The table below gives the maximum gap near the Fermi level, distance to the site's neighbours, substitution energy and change in volume per atom of 6 point defects in crystals that contain tin. All values were obtained from r2SCAN+rVV10 calculations carried out in VASP.

| crystal | crystal structure | defect | max. gap near the Fermi level (eV) | mean distance to neighbours (Å) | substitution energy (eV) | change in volume (%) |
|---|---|---|---|---|---|---|
| HfPtSn2S8 | P3m1 | Se-doped, cell of 36 atoms | 1.04 | 2.669 | 0.3 | 0.68 |
| SnPbTe2 | Amm2 | Al-doped, cell of 24 atoms | 0.39 | 2.800 | 0.4 | -0.76 |
| Ge2Sn2Te3Se | Pm | In-doped, cell of 32 atoms | 0.39 | 3.285 | 0.3 | -0.87 |
| SnSb2Te4 | R-3m | Se-doped, cell of 28 atoms | 0.42 | 2.822 | -0.1 | -1.05 |
| SnSe2 | CdI2 type | W-doped, cell of 27 atoms | 0.30 | 2.545 | 1.0 | -1.07 |
| SnS2 | P6_3mc | Pt-doped, cell of 24 atoms | 1.52 | 2.406 | 0.1 | -2.09 |

Broadly speaking, the substitution energy and the maximum gap near the Fermi level move in opposite directions: where the former is higher, the latter is usually smaller. Se-doped HfPtSn2S8 and Se-doped SnSb2Te4 depart from this pattern: with 0.3 eV against -0.1 eV, Se-doped HfPtSn2S8 has the higher substitution energy, yet its maximum gap near the Fermi level of 1.04 eV is larger than the 0.42 eV found for Se-doped SnSb2Te4.